This table collects calculated ionisation energy, electron affinity and band gap for 15 films with (11-20) faces, obtained with PBEsol in VASP 6.6.1. Before these calculations, the structures were relaxed with PBE.

```
crystal,crystal structure,film,ionisation energy (eV),electron affinity (eV),band gap (eV)
LuF3(11-20),P-3m1,3.9 Å,9.7,2.36,7.37
LiNbO3(11-20),R3c,5.2 Å,6.8,3.50,3.29
SnC(11-20),wurtzite,"5.4 Å, H-capped",5.0,2.14,2.86
AlBiO3(11-20),R3c,10.8 Å,5.8,3.47,2.34
LiScS2(11-20),R-3m,7.4 Å,5.5,3.57,1.95
ScInO3(11-20),R3c,10.9 Å,6.6,4.70,1.93
AlBPN(11-20),P3m1,6.3 Å,5.3,3.48,1.84
AlInO3(11-20),R3c,10.4 Å,6.7,4.97,1.70
SiGe(11-20),R-3m,"6.0 Å, H-capped",4.7,3.38,1.34
SnPbO2(11-20),R3m,7.6 Å,4.7,3.34,1.34
AlGa2As3(11-20),P3m1,8.1 Å,5.1,4.08,1.05
Al2In3P5(11-20),R3m,6.1 Å,5.5,4.77,0.70
AlGa2SbAs2(11-20),P3m1,10.4 Å,4.9,4.21,0.68
Ge5Sn(11-20),P3m1,"8.4 Å, H-capped",4.5,3.82,0.65
AlInSbAs(11-20),R3m,6.5 Å,5.0,4.77,0.21
```

In general, the ionisation energy is higher where the band gap is larger. Compared with AlInO3(11-20), SnC(11-20) goes against the tendency. Its band gap is larger (2.86 eV against 1.70 eV), but its ionisation energy is lower (5.0 eV against 6.7 eV). Another exception concerns SiGe(11-20) and AlInSbAs(11-20). The band gap of SiGe(11-20) is larger (1.34 eV against 0.21 eV), but its ionisation energy is lower (4.7 eV against 5.0 eV for AlInSbAs(11-20)).